Table of mean nearest-neighbour distance and surface energy for films that contain arsenic

Listed here are the mean nearest-neighbour distance and surface energy of 16 films that contain arsenic, each value calculated with PET-MAD-S 1.6 in UPET 0.3.1.

| crystal | crystal structure | film | mean nearest-neighbour distance (Å) | surface energy (J/m²) |
|---|---|---|---|---|
| BAs(110) | zinc blende | 11.8 Å | 2.04 | 1.60 |
| HfMoAs4(010) | Cm | 8.4 Å | 2.56 | 1.56 |
| BaRu2As2(101) | I4/mmm | 4.0 Å | 2.61 | 1.36 |
| Al2AsP(11-20) | P3m1 | 9.9 Å | 2.36 | 0.82 |
| LiMgAs(100) | P4/nmm | 7.9 Å | 2.53 | 0.80 |
| Ba2CdAs2(100) | Cmc2_1 | 9.1 Å | 2.86 | 0.79 |
| Al2Ga3As5(100) | Imm2 | 6.1 Å | 2.44 | 0.79 |
| GaIn4As3P2(100) | Imm2 | 6.4 Å | 2.54 | 0.69 |
| In2AsP(11-20) | P3m1 | 6.3 Å | 2.55 | 0.62 |
| Ga2SbAs(11-20) | R3m | 6.2 Å | 2.49 | 0.60 |
| Ga5SbAs4(010) | Cm | 4.1 Å | 2.43 | 0.52 |
| AlGa2In2As5(11-20) | R3m | 4.2 Å | 2.46 | 0.52 |
| InAs(10-10) | wurtzite | 7.4 Å | 2.59 | 0.49 |
| GaInSbAs(100) | Pmm2 | 10.9 Å | 2.59 | 0.49 |
| AlGaSbAs(11-20) | P3m1 | 4.2 Å | 2.46 | 0.47 |
| Ga3As2N(11-20) | P3m1 | 7.5 Å | 2.16 | 0.29 |

In these data the surface energy shows no clear dependence on the mean nearest-neighbour distance.